Exercise: comparing band gaps across crystals of space group Cm

For this exercise, 10 crystals of space group Cm were calculated with TPSS in VASP, and the table gives their band gaps. The structures were not relaxed with the same method: that step was done earlier with PBE. Unlike the other columns, the mean atomic mass comes straight from the formula and not from the calculations.

| crystal | mean atomic mass (u) | band gap (eV) |
|---|---|---|
| Sc2AlInO6 | 32.8 | 3.59 |
| AlGa2InP4 | 50.6 | 1.54 |
| Al5GaAs4P2 | 47.2 | 1.48 |
| AlIn4AsP4 | 68.5 | 0.72 |
| AlIn4SbP4 | 73.2 | 0.15 |
| AlGa5Sb6 | 92.2 | 0.00 |
| Al3Co2Ag2 | 59.2 | 0.00 |
| AlGa2In2Sb3As2 | 91.1 | 0.00 |
| Si4Ge3Pb3 | 95.2 | 0.00 |
| AlIn4BiP4 | 81.9 | 0.00 |

When one element is replaced by the one below it in the periodic table, the band gap goes down each time (AlIn4AsP4 0.72 eV, AlIn4SbP4 0.15 eV, AlIn4BiP4 0.00 eV). Crystals with a higher mean atomic mass mostly have a smaller band gap. A case that runs against it is AlIn4SbP4, whose mean atomic mass of 73.2 u exceeds the 59.2 u of Al3Co2Ag2, while its band gap of 0.15 eV is larger than the value for Al3Co2Ag2, 0.00 eV.